Survey of band gaps across crystals that contain selenium

This table gives the band gaps of 8 crystals that contain selenium. The values are results of calculations with PW91 in VASP 6.6.1. Before these calculations, all structures were relaxed with PBE+D3(BJ). One column differs in kind. The mean atomic mass follows from the formula and is not a calculated result.

```
crystal,structure,band gap (eV),mean atomic mass (u)
HfTeSe,P3m1,0.00,128.4
ReSnSe2S2,P3m1,0.00,87.8
VPt3Se8,P-3m1,0.00,105.7
Hf2TiSe6,R-3,0.00,97.6
InSe,R3m,0.27,96.9
As2Se3,C2/m,0.48,77.4
MoSeS,R3m,0.66,69.0
MoSe2,R3m,0.72,84.6
```

On the whole, the band gap is smaller where the mean atomic mass is higher. This is a tendency, not a law. InSe is an exception. Its mean atomic mass is higher than that of ReSnSe2S2 (96.9 u against 87.8 u). Yet its band gap, 0.27 eV, is larger than that of ReSnSe2S2, 0.00 eV.